Using SevenNet at the SevenNet-l3i5 level, we calculated the formation energy and minimum optical phonon frequency of 12 crystals that contain zirconium. The results are tabulated below.

```
crystal    structure  formation energy (eV/atom)  min. optical phonon at Γ (cm⁻¹)
Zr3SiC4        P-43m                      -0.075                            148.7
ZrTaC           P3m1                      -0.608                            136.6
SrZrI2         P-3m1                      -0.701                             68.7
ZrSnSe4        P-4m2                      -0.632                             40.7
ZrSi5Ge6          C2                       0.126                             40.7
Sr2ZrSnO6       Amm2                      -2.700                             13.8
ZrHfPb2O6       P4mm                      -2.495                            -49.0
ZrSiSnO6          P2                      -2.385                            -74.6
Sr2ZrRuO6       Pmna                      -2.483                            -99.0
ZrHfCd2O6     P4/mmm                      -2.173                           -172.7
LiZr2BiO6     P4/mmm                      -2.376                           -220.9
ZrHfNb2O8       Pmm2                      -2.789                           -232.2
```

In terms of formation energy, the extremes are ZrSi5Ge6 (0.126 eV/atom) and ZrHfNb2O8 (-2.789 eV/atom). On the whole, the formation energy tends to rise with the minimum optical phonon frequency. Sr2ZrSnO6 and ZrHfCd2O6 go against this tendency. Sr2ZrSnO6 has the higher minimum optical phonon frequency (13.8 cm⁻¹ against -172.7 cm⁻¹), yet its formation energy is lower (-2.700 eV/atom against -2.173 eV/atom). A second departure from the trend is found for ZrHfPb2O6 and LiZr2BiO6. Although the minimum optical phonon frequency of ZrHfPb2O6 is higher (-49.0 cm⁻¹ compared with -220.9 cm⁻¹), its formation energy is lower, at -2.495 eV/atom against -2.376 eV/atom for LiZr2BiO6. The 7 crystals that contain oxygen have a mean formation energy of -2.486 eV/atom, compared with -0.378 eV/atom for the rest. In the table of phonon frequencies, negative entries stand for imaginary frequencies. Any such entry means that the structure is not stable as given.